# Crystals that contain sulfur and their calculated effective electron mass and minimum direct gap

For 7 crystals that contain sulfur, the effective electron mass and minimum direct gap listed in the table are results of calculations carried out with GPAW 26.7.0 at the SCAN level. Before these calculations, all structures were relaxed using r2SCAN+D3(BJ).

```
crystal,electron mass (mₑ),minimum direct gap (eV)
WMoTe2S2 (Cm),0.551,1.23
Hf3Se5S (R3),0.503,1.54
Al2SeS (Cm),0.477,2.70
GeSnSe2S2 (Pm),0.454,0.66
In2SeS (Cm),0.278,1.70
Ga2TeS (R3m),0.199,0.94
GaInS2 (R3m),0.193,1.37
```

No consistent connection between the minimum direct gap and the effective electron mass emerges from these data. Of the crystals in the table, WMoTe2S2 has the largest effective electron mass, at 0.551 mₑ, while GaInS2 has the smallest, at 0.193 mₑ.